**Band gaps for crystals that contain bismuth**

For 8 crystals that contain bismuth, the band gaps were calculated in FLEUR MaX-R8.1 with LDA. The results are tabulated here. All structures had been relaxed with r2SCAN+D3(BJ) prior to the calculations. Mean atomic mass: from the formula, not computed.

```
crystal           mean atomic mass (u)  band gap (eV)
PdBi2 (I4/mmm)                  174.79           0.00
PtBi2 (P31m)                    204.35           0.00
Bi2Te2S (R-3m)                  141.04           0.24
Bi2Te3 (R-3m)                   160.15           0.34
Bi2Te2O (P4/nmm)                137.83           0.38
Bi2Se2O (P4/nmm)                118.38           0.70
BiSBr (Pnma)                    106.98           1.80
BiBr3 (C2/m)                    112.17           2.56
```

In most cases, the band gap is smaller where the mean atomic mass is higher. Compare Bi2Te3 and Bi2Te2S: mean atomic mass 160.15 u against 141.04 u, band gap 0.34 eV against 0.24 eV. Despite the higher mean atomic mass, Bi2Te3 has the larger band gap.

Band gaps calculated with LDA are usually smaller than measured ones.